## Calculated density of states near the Fermi level and density for crystals of space group P-6m2 that contain carbon

For 13 crystals of space group P-6m2 that contain carbon, I give the density of states near the Fermi level and density below. These are calculated values, obtained with PBEsol as implemented in GPAW 26.7.0. Unlike the other columns, the mean atomic mass follows from the formula alone.

\begin{tabular}{lrrr}
\hline
crystal & mean atomic mass (u) & DOS within 0.2 eV of the Fermi level (states/eV per atom) & density (g/cm³) \\
\hline
TaW4C5 & 97.6 & 0.26 & 15.47 \\
NbW4C5 & 88.8 & 0.26 & 14.09 \\
VW4C5 & 84.6 & 0.32 & 13.94 \\
AlGaW4C2 & 107.0 & 0.56 & 13.57 \\
WMoC2 & 76.0 & 0.18 & 12.35 \\
TaMo2CN2 & 68.8 & 0.31 & 11.18 \\
ZrTaInC & 99.8 & 0.34 & 10.14 \\
InTl3C3 & 109.1 & 0.20 & 9.41 \\
HfNbCN & 74.4 & 0.39 & 9.31 \\
TiTaAlC & 67.0 & 0.34 & 8.03 \\
Nb4VC2N3 & 48.9 & 0.49 & 7.77 \\
ScCrInC & 55.9 & 0.78 & 6.31 \\
Ti4AlCdC2 & 44.4 & 0.52 & 5.23 \\
\hline
\end{tabular}

For density, the range runs from 5.23 g/cm³ for Ti4AlCdC2 up to 15.47 g/cm³ for TaW4C5. Where the mean atomic mass is higher, the density is usually higher too. InTl3C3 and VW4C5 do not fit the tendency. With 109.1 u against 84.6 u, InTl3C3 has the higher mean atomic mass, while its density of 9.41 g/cm³ is lower than the 13.94 g/cm³ of VW4C5. Density follows from mean atomic mass divided by volume per atom. For InTl3C3 the volume per atom, 19.3 Å³, exceeds that of VW4C5, 10.1 Å³, by more than its mass exceeds that of VW4C5, so InTl3C3 ends up the less dense crystal.